# Overview of minimum direct gap, ionisation energy and surface energy in films with (110) faces

Here you will find 11 films with (110) faces together with their minimum direct gap, ionisation energy and surface energy. Every value comes from an r2SCAN+rVV10 calculation run in the unnamed plane-wave code.

| crystal | crystal structure | film | minimum direct gap (eV) | ionisation energy (eV) | surface energy (J/m²) |
|---|---|---|---|---|---|
| BP(110) | zinc blende | 6.4 Å | 1.787 | 5.992 | 2.289 |
| AlWO4(110) | C2/m | 14.5 Å | 1.083 | 5.619 | 1.873 |
| Ba2YNbO6(110) | Fm-3m | 9.0 Å | 2.624 | 5.524 | 1.625 |
| YPO4(110) | I4_1/amd | 12.2 Å | 5.442 | 7.667 | 1.244 |
| YScInN3(110) | I4mm | 7.0 Å | 1.198 | 3.818 | 1.238 |
| LaNiBi(110) | half-Heusler | 11.7 Å | 0.184 | 3.491 | 1.145 |
| TiO2(110) | rutile | 6.5 Å | 2.820 | 7.837 | 0.718 |
| MgZnTe2(110) | I-42d | 20.0 Å | 2.572 | 5.753 | 0.453 |
| Cs3AlF6(110) | Fm-3m | 9.8 Å | 5.713 | 7.014 | 0.423 |
| Cu4SeO(110) | P-43m | 13.2 Å | 0.599 | 5.282 | 0.395 |
| HgZnTe2(110) | I-42d | 6.7 Å | 1.544 | 5.281 | 0.357 |

If you sort by minimum direct gap, Cs3AlF6(110) comes out on top with 5.713 eV, while LaNiBi(110) sits at the bottom with 0.184 eV. Crystals with a higher ionisation energy tend to have a larger minimum direct gap as well, though not in every case. An example that goes the other way: the ionisation energy of BP(110) (5.992 eV) is higher than that of Ba2YNbO6(110) (5.524 eV), and still BP(110) has a smaller minimum direct gap, 1.787 eV compared with 2.624 eV.